The table lists the net spin moments per atom of 9 crystals that contain oxygen, calculated with LAK in VASP 6.6.1. Structural relaxation was done beforehand with r2SCAN, a different method from that of the calculations themselves. The mean atomic mass requires no calculation beyond the formula, so it is not a computed result.

| crystal | net moment per atom (μB) | mean atomic mass (u) |
|---|---|---|
| MgFe3O4 (Pm-3m) | 1.500 | 32.0 |
| Cr2CoO4 (spinel) | 1.286 | 32.4 |
| V3WO8 (Cmmm) | 0.417 | 38.7 |
| CaRuO3 (I4/mcm) | 0.400 | 37.8 |
| TaVO4 (I4_1md) | 0.333 | 49.3 |
| NbVO4 (C2/c) | 0.333 | 34.6 |
| TaNb2VO8 (Cmm2) | 0.333 | 45.5 |
| BaCoO3 (P6_3/mmc) | 0.200 | 48.9 |
| HfTi2TaO8 (C2/m) | 0.083 | 48.6 |

The net spin moment per atom ranges from 0.083 μB for HfTi2TaO8 to 1.500 μB for MgFe3O4. As a rule, a higher mean atomic mass goes with a smaller net spin moment per atom, though the pattern is not strict. One counterexample is V3WO8, whose mean atomic mass of 38.7 u is higher than that of NbVO4 (34.6 u), although its net spin moment per atom, 0.417 μB, is larger than the 0.333 μB of NbVO4. Of the crystals listed, 3 contain tantalum. Their mean net spin moment per atom is 0.250 μB, while that of the others is 0.689 μB.